For 8 crystals with the rock-salt structure, the lattice parameter a and density were calculated with vdW-DF-cx, using VASP, and are given in the following table. Unlike the other columns, the mean atomic mass is obtained from the formula and not from calculation.

```json
[
  {"crystal": "AlCl", "a (Å)": 5.999, "density (g/cm³)": 1.92, "mean atomic mass (u)": 31.22},
  {"crystal": "FeO", "a (Å)": 4.260, "density (g/cm³)": 6.17, "mean atomic mass (u)": 35.92},
  {"crystal": "NiO", "a (Å)": 4.127, "density (g/cm³)": 7.05, "mean atomic mass (u)": 37.35},
  {"crystal": "ZrS", "a (Å)": 5.186, "density (g/cm³)": 5.87, "mean atomic mass (u)": 61.64},
  {"crystal": "HfC", "a (Å)": 4.619, "density (g/cm³)": 12.84, "mean atomic mass (u)": 95.25},
  {"crystal": "YSb", "a (Å)": 6.136, "density (g/cm³)": 6.06, "mean atomic mass (u)": 105.33},
  {"crystal": "InPd", "a (Å)": 5.407, "density (g/cm³)": 9.30, "mean atomic mass (u)": 110.62},
  {"crystal": "PtRh", "a (Å)": 5.107, "density (g/cm³)": 14.86, "mean atomic mass (u)": 149.00}
]
```

A higher density goes, as a rule, with a higher mean atomic mass. An exception is FeO compared with ZrS. Although FeO has the higher density, 6.17 g/cm³ against 5.87 g/cm³, its mean atomic mass of 35.92 u is lower than the 61.64 u of ZrS. The atoms of ZrS take up more room than those of FeO, at 17.44 Å³ against 9.66 Å³ per atom. This is the reason why ZrS is less dense despite its heavier atoms. The density ranges from 1.92 g/cm³ for AlCl to 14.86 g/cm³ for PtRh. With almost equal density, at 6.17 g/cm³ for FeO and 6.06 g/cm³ for YSb, the two crystals differ distinctly in mean atomic mass, at 35.92 u and 105.33 u respectively.